Using GPAW 26.7.0 with r2SCAN, I obtained the density of states near the Fermi level and mean nearest-neighbour distance of 10 single layers that contain selenium, listed in the table below.

```
crystal      DOS within 0.2 eV of the Fermi level (states/eV per atom)  mean nearest-neighbour distance (Å)
Ti2Se3S                                                           0.20                                2.506
ZrTeSe                                                            0.21                                2.765
ZrSn2Te4Se2                                                       0.26                                2.812
WSnSeS3                                                           0.27                                2.466
HfTiTe2Se2                                                        0.33                                2.662
TiTeSe                                                            0.40                                2.622
GeTeSe                                                            0.43                                2.650
NbMoTeSe3                                                         0.50                                2.581
CoSe2                                                             0.68                                2.365
NbTeSe                                                            0.99                                2.670
```

In this table I see no clear relation between the mean nearest-neighbour distance and the density of states near the Fermi level. I obtain the highest density of states near the Fermi level for NbTeSe, with 0.99 states/eV per atom, and the lowest for Ti2Se3S, with 0.20 states/eV per atom. A similar mean nearest-neighbour distance does not imply a similar density of states near the Fermi level, as HfTiTe2Se2 and NbTeSe show: their mean nearest-neighbour distances are 2.662 Å and 2.670 Å, their densities of states near the Fermi level 0.33 states/eV per atom and 0.99 states/eV per atom.